This section collects mean nearest-neighbour distance and density of states at the Fermi level for 9 films with (110) faces. The values are results of PBEsol calculations carried out with the unnamed plane-wave code.

```
crystal,crystal structure,film,mean nearest-neighbour distance (Å),DOS at the Fermi level (states/eV per atom)
Zr2CN(110),P4/mmm,6.9 Å,2.251,0.293
TaNbSe8(110),P422,16.7 Å,2.503,0.307
MoSi2(110),I4/mmm,13.5 Å,2.550,0.316
GeSe2(110),Pa-3,7.2 Å,2.433,0.350
TiN(110),rock salt,7.4 Å,2.011,0.436
ScTaRu2(110),Heusler,11.1 Å,2.636,0.751
Ti2N(110),I4_1/amd,10.2 Å,1.997,0.765
MnFe2Co(110),P4/mmm,3.9 Å,2.352,1.501
Ni(110),fcc,9.8 Å,2.382,1.714
```

Comparing the mean nearest-neighbour distance with the density of states at the Fermi level across the table reveals no consistent pattern.